The table below lists the basal-plane product of resistivity and mean free path, density and c-axis Drude plasma energy of 10 elemental crystals, as calculated with PBE in VASP 6.6.1.

```
crystal,structure,basal-plane product of resistivity and mean free path (×10⁻¹⁶ Ω m²),density (g/cm³),c-axis Drude plasma energy (eV)
Na,hcp,14.1,1.043,6.00
Al,P6/mmm,4.7,2.612,11.94
Al,hcp,4.9,2.701,13.45
Ti,hcp,12.8,4.595,3.87
Sn,I4_1/amd,7.9,6.963,8.19
Co,hcp,7.2,9.038,6.73
Lu,hcp,14.4,9.963,5.15
Bi,hcp,7.5,10.972,8.62
Au,I4/mmm,8.7,18.239,8.71
Ir,hcp,5.0,21.891,10.33
```

The c-axis Drude plasma energy gives little indication of the density here, since the two do not follow each other in any clear way.